**Selected crystals of space group Cc that contain nitrogen and their calculated Debye temperature, lattice parameter c and longitudinal speed of sound**

This table gives calculated values of the Debye temperature, lattice parameter c and longitudinal speed of sound for 7 crystals of space group Cc that contain nitrogen. The calculations used SevenNet-0 and were carried out in SevenNet.

| crystal | elastic Debye temperature (K) | c (Å) | longitudinal speed of sound (km/s) |
|---|---|---|---|
| TiSiN2O | 524 | 5.1224 | 7.702 |
| AlGaInN3 | 550 | 5.3133 | 7.045 |
| Zr2SiN4 | 526 | 5.7761 | 6.855 |
| WMoN2 | 517 | 5.7572 | 6.705 |
| Ge3Sn3N8 | 421 | 6.3546 | 5.922 |
| Hf2SiN4 | 435 | 5.7110 | 5.557 |
| Hf3Ge3N8 | 341 | 6.4900 | 4.950 |

The lattice parameter c ranges from 5.1224 Å for TiSiN2O to 6.4900 Å for Hf3Ge3N8. Crystals with a larger lattice parameter c generally have a lower longitudinal speed of sound, although the relation is not strict. One deviation concerns Zr2SiN4 and Hf2SiN4. The lattice parameter c is larger for Zr2SiN4, at 5.7761 Å against 5.7110 Å, but the longitudinal speed of sound of Zr2SiN4, 6.855 km/s, is higher than that of Hf2SiN4, 5.557 km/s.